### Crystals that contain vanadium: net spin moments per atom

Calculations with PBEsol in SIESTA 5.4.2 give the net spin moments per atom of the 9 crystals that contain vanadium listed in the table below. The mean atomic mass needs no calculation of this kind, since the formula determines it.

| crystal | mean atomic mass (u) | net moment per atom (μB) |
|---|---|---|
| V2O3 (Ia-3) | 30 | 0.8 |
| VO2 (C2/m) | 28 | 0.3 |
| HfTiV2O8 (Pm) | 38 | 0.2 |
| Li2VSe2 (P-4m2) | 45 | 0.6 |
| Li2TaVGa2S8 (C2/m) | 46 | 0.1 |
| TiVFeO5 (Amm2) | 29 | 0.0 |
| TiVO4 (P-42_1m) | 27 | 0.2 |
| VMnO3 (R3c) | 31 | 0.0 |
| CsVBr3 (P6_3/mmc) | 85 | 0.6 |

Averaged over the 3 crystals that contain titanium, the net spin moment per atom comes to 0.1 μB, compared with 0.4 μB for the rest. In this set of crystals, knowing the mean atomic mass tells us little about the net spin moment per atom. The two show no clear connection. Whether all of these crystals can be made is not something a calculation of this kind can show, and some are known only on paper.